6 phosphorus-doped crystals, each with its maximum gap near the Fermi level, change in volume per atom and substitution energy. The numbers come from my PBE calculations in VASP.

```json
[
  {"crystal": "Al2GaN3", "crystal structure": "P3m1", "defect": "P-doped, cell of 48 atoms", "max. gap near the Fermi level (eV)": 1.681, "change in volume (%)": 2.9, "substitution energy (eV)": 3.158},
  {"crystal": "LaCuSeO", "crystal structure": "P4/nmm", "defect": "P-doped, cell of 32 atoms", "max. gap near the Fermi level (eV)": 1.447, "change in volume (%)": -0.4, "substitution energy (eV)": 0.884},
  {"crystal": "Zn3SeS2", "crystal structure": "Cm", "defect": "P-doped, cell of 36 atoms", "max. gap near the Fermi level (eV)": 1.456, "change in volume (%)": -0.9, "substitution energy (eV)": 1.890},
  {"crystal": "AlSb", "crystal structure": "zinc blende", "defect": "P-doped, cell of 32 atoms", "max. gap near the Fermi level (eV)": 1.101, "change in volume (%)": -2.3, "substitution energy (eV)": -0.568},
  {"crystal": "Ga5InN6", "crystal structure": "R3", "defect": "P-doped, cell of 24 atoms", "max. gap near the Fermi level (eV)": 0.971, "change in volume (%)": 5.1, "substitution energy (eV)": 0.699},
  {"crystal": "Si9Ge", "crystal structure": "Cm", "defect": "P-doped, cell of 30 atoms", "max. gap near the Fermi level (eV)": 0.678, "change in volume (%)": -0.9, "substitution energy (eV)": 0.256}
]
```

Of all entries, P-doped Al2GaN3 has the largest maximum gap near the Fermi level (1.681 eV) and P-doped Si9Ge the smallest (0.678 eV). A larger maximum gap near the Fermi level tends to go with a higher substitution energy, though not in every case. One exception: P-doped AlSb has a larger maximum gap near the Fermi level than P-doped Ga5InN6, 1.101 eV against 0.971 eV, but its substitution energy is lower, −0.568 eV against 0.699 eV. I treat the defects as neutral and take the pure elements as the source and sink of atoms.